With MACE-MPA-0 in MACE 0.3.16, the mean nearest-neighbour distance and formation energy were calculated for 13 crystals of space group Cmcm, and the table collects the results.

| crystal | mean nearest-neighbour distance (Å) | formation energy (eV/atom) |
|---|---|---|
| SrHfO3 | 2.1958 | -3.5532 |
| SrLaCuO4 | 2.1252 | -2.3808 |
| ScBiSO2 | 2.3230 | -2.0112 |
| SrRuO3 | 2.1315 | -1.8916 |
| Na2SnO3 | 2.0895 | -1.7429 |
| Na2SeO4 | 1.8691 | -1.4907 |
| Cs2PbO3 | 2.4292 | -1.3411 |
| CdAgAsO4 | 1.8884 | -1.1394 |
| InPbI3 | 3.3175 | -0.7302 |
| TiGe | 2.5695 | -0.6012 |
| CaSi | 2.7659 | -0.5485 |
| Ni2AuSn | 2.6172 | -0.1056 |
| CoRuH3 | 1.6713 | 0.1537 |

Across these crystals, the mean nearest-neighbour distance gives no clear indication of the formation energy. A mean formation energy of -2.6085 eV/atom holds for the 3 crystals that contain strontium, and one of -0.9557 eV/atom for the others.